Here we compare 11 crystals of space group I-42m that contain oxygen. For each, the table gives the density, maximum zone-centre phonon frequency without LO shift and minimum optical phonon frequency. These were calculated with MACE-MPA-0, using MACE.

| crystal | density (g/cm³) | max. phonon at Γ, no LO shift (cm⁻¹) | min. optical phonon at Γ (cm⁻¹) |
|---|---|---|---|
| BaTiAl2O6 | 5.013 | 754.8 | −263 |
| NaScMn2O6 | 4.377 | 620.6 | −259 |
| ScTi2CuO6 | 4.609 | 834.5 | −256 |
| LaLuSc2O6 | 6.482 | 760.1 | −217 |
| CaHf2PbO6 | 8.517 | 776.0 | −121 |
| SrCaNb2O6 | 5.196 | 655.6 | −108 |
| SrHf2PbO6 | 8.811 | 765.7 | −79 |
| SrLaNb2O6 | 6.302 | 593.0 | −76 |
| Na3NbO8 | 2.969 | 854.2 | −33 |
| Hf3NbO8 | 9.338 | 657.4 | 78 |
| Cu2GeO4 | 5.000 | 623.3 | 101 |

The density is highest for Hf3NbO8 (9.338 g/cm³). It is lowest for Na3NbO8 (2.969 g/cm³). For these crystals, the density and the minimum optical phonon frequency appear unrelated. The 3 crystals that contain hafnium have a mean density of 8.889 g/cm³. The others have a mean of 4.994 g/cm³.

The table lists negative phonon frequencies. By convention, a negative value here marks an imaginary frequency. The structure in this form is therefore not stable. The calculations treat all these crystals alike. They do not reveal whether each can be made. Some exist only on paper.